## Calculated band gap, surface energy and mean nearest-neighbour distance of films that contain calcium

For 6 films that contain calcium, the band gap, surface energy and mean nearest-neighbour distance were calculated with r2SCAN using VASP, and the results are given in the following table.

```
crystal	crystal structure	film	band gap (eV)	surface energy (J/m²)	mean nearest-neighbour distance (Å)
CaBr2(001)	rutile	11.0 Å	4.933	0.382	2.83
CaSiGe(11-20)	R3m	11.7 Å	0.000	1.019	2.61
CaSi2(11-20)	R-3m	5.8 Å	0.000	0.871	2.56
Ca2AuN(110)	Cmcm	3.4 Å	0.751	0.884	2.33
CaLaAlO4(100)	I4mm	7.4 Å	3.675	1.364	2.01
Ca2ZnN2(100)	I4/mmm	7.1 Å	0.000	1.370	1.99
```

The surface energy ranged from 0.382 J/m² for CaBr2(001) to 1.370 J/m² for Ca2ZnN2(100). The mean nearest-neighbour distance and the surface energy generally moved in opposite directions: a larger mean nearest-neighbour distance mostly went with a lower surface energy. One exception was CaSiGe(11-20), whose mean nearest-neighbour distance of 2.61 Å was larger than the 2.56 Å of CaSi2(11-20), while its surface energy, 1.019 J/m², was higher than that of CaSi2(11-20), 0.871 J/m².